We start from a table of 8 crystals that contain palladium. The columns give the density of states near the Fermi level and formation energy, which were obtained from rev-vdW-DF2 calculations run in VASP.

```
crystal             DOS within 0.2 eV of the Fermi level (states/eV per atom)  formation energy (eV/atom)
NiPd3 (Cu3Au type)                                                      1.811                       0.033
PdReTe4 (P-3m1)                                                         0.900                       0.039
PdSb4 (Ccce)                                                            0.617                      -0.071
PdReS4 (P2/m)                                                           0.592                      -0.314
PdWTe4 (P-3m1)                                                          0.558                       0.004
HfPdTe4 (P2/m)                                                          0.499                      -0.469
PdPtSe4 (P2/m)                                                          0.362                      -0.339
HfPdTe4 (P-3m1)                                                         0.326                      -0.537
```

If we sort by density of states near the Fermi level, NiPd3 comes out on top with 1.811 states/eV per atom and HfPdTe4 (P-3m1) ends up last with 0.326 states/eV per atom. There is a clear tendency here: where the formation energy is higher, the density of states near the Fermi level is usually higher too. An exception appears with PdReTe4 and NiPd3. Although PdReTe4 has the higher formation energy (0.039 eV/atom against 0.033 eV/atom), its density of states near the Fermi level of 0.900 states/eV per atom is lower than the 1.811 states/eV per atom of NiPd3.